The table lists the defect formation energy, outward shift of the neighbours and maximum shift of a host atom of 14 titanium vacancies, calculated with PET-OMAD-S in UPET.

| crystal | crystal structure | defect | defect formation energy (eV) | mean outward shift of neighbours (Å) | max. shift of a host atom (Å) |
|---|---|---|---|---|---|
| TiAl3 | I4/mmm | Ti vacancy, cell of 35 atoms | 0.7 | -0.023 | 0.2 |
| Ti5V3Si8 | Cmmm | Ti vacancy (site 1 of 3), cell of 31 atoms | 1.4 | -0.049 | 0.2 |
| Ti2ZnSn | Pmmm | Ti vacancy, cell of 31 atoms | 1.5 | -0.034 | 0.1 |
| TiZnGa2 | P4/mmm | Ti vacancy, cell of 31 atoms | 1.7 | -0.070 | 0.1 |
| TiPdSi2 | Pmn2_1 | Ti vacancy, cell of 31 atoms | 1.9 | -0.096 | 0.4 |
| Ti | hcp | Ti vacancy, cell of 35 atoms | 2.0 | -0.006 | 0.0 |
| Ti2TaNbSi4 | Pmmm | Ti vacancy (next to 8 Si and 4 Ta), cell of 31 atoms | 2.2 | -0.066 | 0.1 |
| Ti2Cd | I4/mmm | Ti vacancy, cell of 26 atoms | 2.5 | -0.017 | 0.1 |
| ZrHf3Ti2N6 | C2/m | Ti vacancy, cell of 23 atoms | 3.1 | 0.089 | 0.1 |
| Zr3TiN4 | Pmmm | Ti vacancy, cell of 31 atoms | 3.3 | 0.103 | 0.1 |
| ZrTi4N5 | C2/m | Ti vacancy (site 1 of 2), cell of 29 atoms | 3.4 | 0.078 | 0.1 |
| Ti2CO | R-3m | Ti vacancy, cell of 27 atoms | 3.7 | 0.074 | 0.1 |
| Ti3NbCN3 | R3m | Ti vacancy (site 3 of 3), cell of 31 atoms | 4.0 | 0.075 | 0.1 |
| Hf2Ti2C3N | R-3m | Ti vacancy, cell of 31 atoms | 7.3 | 0.096 | 0.1 |

The lowest defect formation energy, 0.7 eV, belongs to the Ti vacancy in TiAl3, and the highest, 7.3 eV, to the Ti vacancy in Hf2Ti2C3N. Ordered by defect formation energy, the crystals fall roughly into the same order of outward shift of the neighbours. One departure from this trend concerns the Ti vacancy in TiPdSi2 and the Ti vacancy in TiAl3. Although the defect formation energy of the Ti vacancy in TiPdSi2 is higher (1.9 eV versus 0.7 eV), its outward shift of the neighbours is smaller (-0.096 Å versus -0.023 Å). Averaged over the 3 crystals that contain carbon, the defect formation energy is 5.0 eV, against 2.2 eV for the rest.

All defects are taken as neutral, with energies for atoms exchanged with the pure elements.